We calculated the elastic constant C12, elastic constant C44, Debye temperature and shear modulus of 17 crystals that contain tin with SevenNet-0, running the calculations in SevenNet. The table gathers the results.

```
crystal	structure	C12 (GPa)	C44 (GPa)	elastic Debye temperature (K)	shear modulus (GPa)
TiSn3Te8	R-3m	10	2.3	77	3
Y2CoSn8	P4/mmm	54	5.9	130	9
MnRuSn4	I422	60	7.4	156	14
SnSe	rock salt	15	9.3	200	19
SnPb3Se4	P4/mmm	46	9.5	170	18
SnS	rock salt	23	9.5	220	19
In6IrSn2O8	Fm-3m	63	9.6	219	20
SrCaCo8Sn4	I422	68	15.0	214	20
MoSnPbO6	P312	95	26.1	285	28
SnPb4Se3S2	R-3m	28	33.2	181	20
SnPb2S3	P-3m1	32	33.7	201	21
Ge3Sn3N8	P-6	102	42.1	397	47
Sr2NbSnO6	P4/mmm	65	52.7	481	70
SrCaSn2O6	P4/mmm	80	66.6	519	79
HfCd2SnO6	R3	133	70.6	414	67
MgHfZnSnO6	R3	124	73.0	479	73
Ba2Sn3PbO9	P4/mmm	86	74.9	440	79
```

There is a tendency here, though not a strict law. A higher elastic constant C12 generally goes with a higher shear modulus. Not every pair follows this rule. MnRuSn4 has a higher elastic constant C12 than SnPb4Se3S2 (60 GPa against 28 GPa), yet its shear modulus is lower: 14 GPa against 20 GPa. The same kind of deviation appears for Y2CoSn8 and SnSe. Although Y2CoSn8 has the higher elastic constant C12 of the two (54 GPa versus 15 GPa), its shear modulus is lower: 9 GPa for Y2CoSn8 and 19 GPa for SnSe. A mean elastic constant C12 of 92 GPa for the 7 crystals that contain oxygen stands against 44 GPa for all the others.